### Band gaps of crystals that contain titanium

For 17 crystals that contain titanium, the table gives the band gaps as r2SCAN0 calculations in VASP 6.6.1 yield them. All calculations start from structures that PBE had already relaxed. The calculations play no part in the mean atomic mass, which the formula already gives.

```
crystal                    band gap (eV)  mean atomic mass (u)
ZrTiSi2O8 (P1)                     6.946                 26.94
TiSi2O6 (C222)                     6.936                 22.23
CaLa2TiO6 (R-3)                    5.887                 46.18
Sr2TiSnO6 (Fm-3m)                  5.797                 43.78
TiO2 (Pnma)                        5.567                 26.62
La4HfTi3O14 (R-3m)                 5.492                 50.08
Sr2ZrTiO6 (Fm-3m)                  5.021                 41.03
TiSnPb2O6 (I4/m)                   4.655                 67.70
BaSrTi2O6 (Imm2)                   4.630                 41.67
TiTaGaO6 (P4_2nm)                  4.525                 43.84
ZrTi3O8 (Cmmm)                     4.505                 30.23
SrTiO3 (cubic perovskite)          4.324                 36.70
PbTiO3 (P4mm)                      4.244                 60.61
ZrTi2Pb3O9 (P4mm)                  4.159                 63.50
La2TiSnO6 (R-3)                    3.169                 54.04
Ti2Pt2SiGe (P-4m2)                 2.481                 97.77
Ti2PdPtSiGe (Pmm2)                 1.936                 82.99
```

The band gap and the mean atomic mass mostly move in opposite directions in this table. Compare CaLa2TiO6 with ZrTi3O8: the band gap of CaLa2TiO6, 5.887 eV, exceeds that of ZrTi3O8, 4.505 eV, yet the mean atomic mass of CaLa2TiO6, 46.18 u, is higher than the 30.23 u of ZrTi3O8. A further exception involves La4HfTi3O14 and SrTiO3. The band gap of La4HfTi3O14 is larger than that of SrTiO3 (5.492 eV versus 4.324 eV), but the mean atomic mass of La4HfTi3O14, at 50.08 u, is higher than the 36.70 u of SrTiO3. The band gap ranges from 1.936 eV for Ti2PdPtSiGe to 6.946 eV for ZrTiSi2O8. The calculations say nothing about whether each of these crystals can be made, and some remain purely on paper.